Here we gather the calculated elastic constant C44 and volume per atom of 19 crystals that contain caesium. Every value was obtained with PET-MAD-S 1.6 using UPET.

| crystal | C44 (GPa) | volume per atom (Å³) |
|---|---|---|
| Cs2LiGaH6 (P-3m1) | 8.37 | 16.3 |
| CsRbInAgF6 (F-43m) | 12.00 | 18.2 |
| Cs2CdPbF6 (Fm-3m) | 14.43 | 20.0 |
| Cs2SeBrF6 (Fm-3m) | 1.92 | 22.6 |
| CsRbInAgCl6 (F-43m) | 11.27 | 28.7 |
| CsRbInAuCl6 (F-43m) | 10.14 | 28.9 |
| Cs3K2Cl5 (P4/mmm) | 3.38 | 32.0 |
| Cs2Mg2SbP (P4mm) | 13.85 | 32.4 |
| Cs2CaZnBr6 (Fm-3m) | 14.29 | 33.1 |
| Cs2ClF (R-3m) | 13.75 | 33.9 |
| CsY2AsC (P4mm) | 7.01 | 34.8 |
| Cs2CdPbBr6 (Fm-3m) | 7.40 | 37.7 |
| Cs2S (P6_3/mmc) | 10.70 | 38.1 |
| CsRbCl2 (R-3m) | 12.52 | 39.3 |
| Cs2InCuI6 (Fm-3m) | 12.82 | 39.5 |
| Cs2CuBiI6 (P4/mmm) | 8.66 | 42.9 |
| Cs2IBr (P4/mmm) | 7.17 | 44.6 |
| Cs2SnI6 (Fm-3m) | 7.72 | 44.9 |
| Cs2NaI3 (P-3m1) | 9.39 | 48.3 |

No clear trend emerges when the volume per atom is set against the elastic constant C44 for the crystals listed here. A mean volume per atom of 44.0 Å³ is found for the 5 crystals that contain iodine, against 29.7 Å³ for all the rest. The volume per atom ranges from 16.3 Å³ for Cs2LiGaH6 up to 48.3 Å³ for Cs2NaI3, so these two crystals mark the smallest and the largest volume per atom in the table. Cs2CdPbF6 and Cs2CaZnBr6 have nearly the same elastic constant C44, 14.43 GPa and 14.29 GPa, yet their volume per atom differs clearly, at 20.0 Å³ and 33.1 Å³ respectively.